Computed minimum direct gaps for crystals that contain carbon

Listed here are 13 crystals that contain carbon together with their minimum direct gaps, which were computed with PBEsol using SIESTA. Before these calculations, all structures were relaxed with PBE. The mean atomic mass is fixed by the formula of each crystal and is therefore not a calculated quantity.

```
crystal,structure,minimum direct gap (eV),mean atomic mass (u)
ZrC,R3m,0.7,51.62
ZrSiC2,P3m1,0.4,35.83
ZrSiC2,R3m,1.0,35.83
ZrSiC2,P6_3mc,0.8,35.83
Sc2CS,P3m1,1.3,33.50
Si9SnC2,P3,1.1,32.96
Si7SnC8,P3m1,2.4,25.71
TiSiC2,P3m1,0.8,24.99
Ti2Si3C5,P3m1,1.1,24.00
ZrSi7C8,P3m1,1.0,23.99
Al4C3,R-3m,1.9,20.57
CO2,Fd-3m,4.0,14.67
Li2CO3,C2/c,5.1,12.31
```

There is a general tendency for the minimum direct gap to be smaller in crystals whose mean atomic mass is higher. This is not without exceptions. Sc2CS, whose mean atomic mass of 33.50 u is higher than that of ZrSi7C8 (23.99 u), has a minimum direct gap of 1.3 eV, which is larger than the 1.0 eV of ZrSi7C8. The minimum direct gap ranges from 0.4 eV for ZrSiC2 (P3m1) up to 5.1 eV for Li2CO3.